For 10 films with (010) faces that contain palladium, work function and density of states near the Fermi level were calculated with PBE in VASP and are tabulated below.

| crystal | crystal structure | film | work function (eV) | DOS within 0.2 eV of the Fermi level (states/eV per atom) |
|---|---|---|---|---|
| PdSe2(010) | Pa-3 | 12.5 Å | 4.931 | 0.45 |
| PdPt4Si2Ge(010) | – | 12 Å, Pd at the surface | 4.753 | 0.33 |
| ZnPd2(010) | Pnma | 6.3 Å | 4.717 | 0.37 |
| AlPd2(010) | Pnma | 4.1 Å | 4.659 | 0.45 |
| MnZnPd4(010) | P2_1/m | 6.2 Å | 4.646 | 0.40 |
| Ni2PdGe3(010) | – | 10 Å, Pd at the surface | 4.642 | 0.34 |
| Ti2PdPtSi4(010) | – | 13 Å, Pd at the surface | 4.470 | 0.51 |
| NiPdTe4(010) | C2/m | 4.0 Å | 4.269 | 0.66 |
| VNi2Pd2Si2Ge(010) | – | 12 Å, V at the surface | 3.805 | 0.60 |
| Ca2CdPd(010) | Amm2 | 8.3 Å | 2.808 | 0.60 |

NiPdTe4(010) has the highest density of states near the Fermi level (0.66 states/eV per atom), PdPt4Si2Ge(010) the lowest (0.33 states/eV per atom). Density of states near the Fermi level and work function tend to move in opposite directions across the table. The trend does not hold for PdSe2(010) and Ni2PdGe3(010): with a higher density of states near the Fermi level (0.45 states/eV per atom against 0.34 states/eV per atom), PdSe2(010) has a larger work function (4.931 eV against 4.642 eV).